For 6 crystals of space group P4mm, the densities of states near the Fermi level given below were calculated with rev-vdW-DF2 using VASP. Structural relaxation preceded the calculations and was done with PBE+D3(BJ). Unlike the other quantities, the mean atomic mass is taken from the formula rather than calculated.

| crystal | mean atomic mass (u) | DOS within 0.2 eV of the Fermi level (states/eV per atom) |
|---|---|---|
| AgSbBr2F2 | 71.24 | 0.1 |
| Cr4Te3Se | 83.72 | 0.8 |
| Mn4Te3Se | 85.19 | 0.7 |
| Fe4Te3Se | 85.64 | 0.7 |
| CuSbSe2 | 85.81 | 0.2 |
| Cu4Te3Se | 89.49 | 0.5 |

Here mean atomic mass gives no clear indication of density of states near the Fermi level. Of the crystals listed, Cr4Te3Se has the highest density of states near the Fermi level (0.8 states/eV per atom) and AgSbBr2F2 the lowest density of states near the Fermi level (0.1 states/eV per atom). The mean atomic mass of Fe4Te3Se (85.64 u) is close to that of CuSbSe2 (85.81 u), while the density of states near the Fermi level is 0.7 states/eV per atom and 0.2 states/eV per atom respectively.